### Crystals of space group P3m1 that contain sulfur: calculated Poisson's ratio and density

Gathered in the table are 9 crystals of space group P3m1 that contain sulfur, together with their Poisson's ratio and density as calculated with MACE using MACE-MPA-0+D3(BJ).

\begin{tabular}{lrr}
\hline
crystal & Poisson's ratio & density (g/cm³) \\
\hline
Be3Cd3Se5S & 0.4222 & 5.013 \\
LaYS3 & 0.3799 & 4.394 \\
Zn3Cd2HgS6 & 0.3643 & 5.032 \\
Ge2SeS3 & 0.2961 & 4.340 \\
Ga4Se3S & 0.2542 & 4.699 \\
WMo3TeS7 & 0.2535 & 6.181 \\
WMoSeS3 & 0.2505 & 6.843 \\
WMoSe3S & 0.2373 & 7.704 \\
Hf2Se3S & 0.2063 & 7.425 \\
\hline
\end{tabular}

- At one end of the range of Poisson's ratios stands Be3Cd3Se5S with 0.4222, at the other Hf2Se3S with 0.2063.
- Taken together, the entries show the Poisson's ratio falling as the density grows in most cases, so that a higher density mostly goes with a lower Poisson's ratio.
- One departure from the trend concerns Be3Cd3Se5S and Ge2SeS3. Although the density of Be3Cd3Se5S is higher, at 5.013 g/cm³ compared with 4.340 g/cm³, its Poisson's ratio is higher, 0.4222 against 0.2961.
- Those 3 crystals in the table that contain molybdenum show a mean Poisson's ratio of 0.2471, the rest one of 0.3205.